The table below lists band gap and mean nearest-neighbour distance for 13 sheets that contain selenium, all calculated with PBEsol in the unnamed plane-wave code.

```
crystal,band gap (eV),mean nearest-neighbour distance (Å)
Pb2SeSO6,3.580,1.76
Sn2Pb2SeS3,1.276,2.63
Bi2Se3,1.113,2.77
Bi4Sb4Te4Se7S,0.885,2.85
Bi6Te4Se4S,0.850,2.96
As6Te4Se4S,0.753,2.70
Sb6Te4Se4S,0.642,2.88
In5SbSe9,0.424,2.67
HfSnSe3S,0.000,2.60
TiSe2,0.000,2.53
In2TeSeS,0.000,2.70
Sc3InTe5Se,0.000,2.83
Fe2TeSe,0.000,2.41
```

There is no obvious pattern connecting band gap with mean nearest-neighbour distance in the table.